Below are 16 crystals of space group Imm2. Their volume per atom and density of states near the Fermi level come from PBEsol calculations run in VASP.

```
crystal	volume per atom (Å³)	DOS within 0.2 eV of the Fermi level (states/eV per atom)
SrLaBi	35.017	1.12
RbLaAs	32.115	0.73
Au2SnTe3	31.856	0.25
BiSb3Te5Se	30.181	0.59
Ge5Sn	24.623	0.03
Cd2SnTeS2	23.421	0.19
Si3Sn2C	20.105	0.14
Si2Ge2SnC	19.014	0.24
NbCd2C2	18.595	0.49
Ru3Mo	13.785	0.85
ZrHfTa2NbC5	11.516	0.32
CoNiRu	11.226	1.25
HfTiRuN3	10.645	0.38
TiTa3WC5	10.619	0.34
Ti3GeO4	10.598	0.45
Ti2VCN2	9.179	0.45
```

Of the crystals in the table, SrLaBi has the largest volume per atom, 35.017 Å³, and Ti2VCN2 the smallest, 9.179 Å³. There is no clear connection here between the volume per atom and the density of states near the Fermi level. The 4 crystals that contain titanium have a mean volume per atom of 10.260 Å³, the others one of 22.621 Å³.